### Crystals of space group R-3m: densities

The table lists densities for 8 crystals of space group R-3m, calculated at the SCAN level with VASP. Mean atomic masses are taken from the formulas rather than computed.

```
crystal,mean atomic mass (u),density (g/cm³)
Ti8C5,34.08,4.592
CoNi3Si8,38.31,5.005
Ti5C2N3,30.54,5.207
YAlN2,35.98,5.255
Zr5C2N3,52.22,6.967
Hf2Al3Ir,105.02,10.733
Hf5C2N3,95.85,13.562
W4Mo,166.26,17.813
```

Mean atomic mass and density tend to increase together across the table. The trend does not hold for Ti8C5 and Ti5C2N3: with a higher mean atomic mass (34.08 u against 30.54 u), Ti8C5 has a lower density (4.592 g/cm³ against 5.207 g/cm³). Despite heavier atoms, Ti8C5 falls below Ti5C2N3 in density since its volume per atom, 12.3 Å³, is larger than 9.7 Å³. Down the group, the density rises at each step: Ti5C2N3 5.207 g/cm³, Zr5C2N3 6.967 g/cm³, Hf5C2N3 13.562 g/cm³. Among these crystals, W4Mo shows the highest density and Ti8C5 the lowest, with 17.813 g/cm³ and 4.592 g/cm³.